## Density and mean nearest-neighbour distance, calculated for crystals of space group Fm-3m

This table holds calculated density and mean nearest-neighbour distance for 6 crystals of space group Fm-3m. The method was GAM, and the program was VASP. Mean atomic mass needs no calculation and is derived from the formula.

```
crystal	density (g/cm³)	mean atomic mass (u)	mean nearest-neighbour distance (Å)
KBaV2O6	5.2	37	2.124
Sr2NbAlO6	5.3	39	2.114
In2Co6CN	8.8	61	2.085
KBaHf2O6	7.1	63	2.271
KBaTa2O6	7.7	63	2.211
InPd6Sn	10.7	109	2.883
```

Mean nearest-neighbour distance ranges from 2.085 Å for In2Co6CN to 2.883 Å for InPd6Sn. Crystals with a higher mean atomic mass mostly have a larger mean nearest-neighbour distance as well. The tendency fails for In2Co6CN and KBaV2O6: mean atomic mass 61 u against 37 u, mean nearest-neighbour distance 2.085 Å against 2.124 Å. The crystal with the higher mean atomic mass, In2Co6CN, has the smaller mean nearest-neighbour distance.